This table brings together 8 films with (100) faces and their electron affinity and surface energy. The numbers come from PBE calculations run in GPAW.

```
crystal,crystal structure,film,electron affinity (eV),surface energy (J/m²)
MgO(100),P4_2/mnm,13.9 Å,2.519,0.94
Sc5AlN6(100),C2/m,6.7 Å,2.774,1.07
ZrHfO4(100),I-4m2,4.0 Å,2.849,0.80
Zn3Te2S(100),I-4m2,4.2 Å,3.462,0.20
Cs2SnCl6(100),Fm-3m,3.8 Å,3.964,0.10
AlGa2Sb2As(100),Imm2,4.3 Å,4.100,0.42
Al5AsP4(100),I-4,13.2 Å,4.580,1.46
GaPO4(100),I-4,7.5 Å,5.045,0.82
```

We looked for a connection between the surface energy and the electron affinity in these data, but there is no clear one. The electron affinity ranges from 2.519 eV for MgO(100) up to 5.045 eV for GaPO4(100).